### Electron affinity, ionisation energy and band gap across a set of films with (001) faces that contain oxygen

In this section we turn to 10 films with (001) faces that contain oxygen, whose electron affinity, ionisation energy and band gap were calculated with r2SCAN using VASP and are set out in the table below. The geometries on which these values rest were obtained earlier by relaxation with PBE.

| crystal | crystal structure | film | electron affinity (eV) | ionisation energy (eV) | band gap (eV) |
|---|---|---|---|---|---|
| AlPO4(001) | P2_1 | 9.0 Å | 3.889 | 8.2 | 4.31 |
| ZnWO4(001) | P2/c | 10.0 Å | 4.593 | 8.1 | 3.51 |
| ScNbO4(001) | I4_1/a | 10.6 Å | 4.284 | 7.9 | 3.65 |
| SnO2(001) | Pbcn | 5.3 Å | 6.472 | 7.7 | 1.22 |
| SiGeO4(001) | P2/c | 7.0 Å | 4.287 | 7.6 | 3.33 |
| GeO2(001) | rutile | 4.4 Å | 6.415 | 7.3 | 0.88 |
| Ge5Se2O8(001) | – | 9 Å, Se at the surface | 5.066 | 6.6 | 1.56 |
| Ti3Se2O4(001) | – | 7 Å, Se at the surface | 5.613 | 6.4 | 0.82 |
| La4Y2O9(001) | C2/m | 8.8 Å | 1.139 | 5.1 | 3.98 |
| SrCO3(001) | Pnma | 12.7 Å | 0.351 | 4.8 | 4.44 |

The largest band gap in the table belongs to SrCO3(001) and the smallest to Ti3Se2O4(001), the two values being 4.44 eV and 0.82 eV. A tendency can be seen between the two properties, in that a larger band gap usually comes with a smaller electron affinity. Compare SnO2(001) and Ti3Se2O4(001). Although the band gap of SnO2(001) is larger (1.22 eV against 0.82 eV), its electron affinity (6.472 eV) is larger than the 5.613 eV of Ti3Se2O4(001).